## The band gap, effective hole mass and effective electron mass of crystals that contain nitrogen

In this table you will find 10 crystals that contain nitrogen. I computed their band gap, effective hole mass and effective electron mass with PBE, running SIESTA. I should add that the structures themselves were relaxed earlier with PBEsol, not with the method used for these values. I have included the mean atomic mass, but it was not calculated in the same sense as the other columns. It comes from the formula alone.

```
crystal,structure,band gap (eV),hole mass (mₑ),electron mass (mₑ),mean atomic mass (u)
YInN2,Cmmm,0.806,0.50,0.13,57.9
Y6ScInN8,C2/m,0.478,0.51,0.26,50.3
YSc2In2N5,P1,1.441,0.84,0.47,47.8
In2BN3,Cmc2_1,1.141,0.79,0.18,47.1
GaIn2BN4,Pm,0.844,0.30,0.15,45.8
YSc3InN5,Cm,0.707,0.52,0.38,40.9
YAlN2,P-6m2,0.450,0.22,0.14,36.0
YAl4Ga3N8,Pm,2.419,2.60,0.25,32.4
Si2GeN4,Pm,3.766,1.11,0.48,26.4
YAl5N6,P2/m,1.900,0.52,0.42,25.7
```

At one end of the range in effective hole mass stands YAl4Ga3N8 with 2.60 mₑ, at the other YAlN2 with 0.22 mₑ. Broadly, I see band gap and effective hole mass rising and falling together here, in the sense that a larger band gap tends to come with a larger effective hole mass. Compare GaIn2BN4 and Y6ScInN8. The band gap is 0.844 eV for GaIn2BN4 and 0.478 eV for Y6ScInN8, the effective hole mass 0.30 mₑ and 0.51 mₑ. Here the crystal with the larger band gap has the smaller effective hole mass, contrary to the trend.